Take 11 films with (100) faces that contain oxygen. Their surface energy and band gap, as listed below, were obtained from LDA calculations in CP2K.

```
crystal       crystal structure    film  surface energy (J/m²)  band gap (eV)
SnSiO4(100)              Pmn2_1   8.9 Å                    1.7          0.514
BSbO4(100)                  I-4   7.2 Å                    1.2          2.596
Ga2O3(100)                 C2/m  12.1 Å                    0.8          2.193
Bi2SO2(100)              I4/mmm   5.7 Å                    1.0          0.000
VO2(100)               P4_2/mnm   6.8 Å                    1.1          0.000
VAlO4(100)                I-4m2   5.5 Å                    1.1          0.611
LaAlO3(100)              I4/mcm   5.4 Å                    1.6          3.726
SiGeN2O(100)               P2_1  19.1 Å                    1.9          3.334
Al2O3(100)                 C2/m  22.7 Å                    0.9          4.430
ZrO2(100)              P4_2/nmc  10.8 Å                    1.5          3.358
TiSiO4(100)                Cmmm  15.7 Å                    1.1          0.836
```

Put the band gap next to the surface energy. No clear pattern shows up in this set.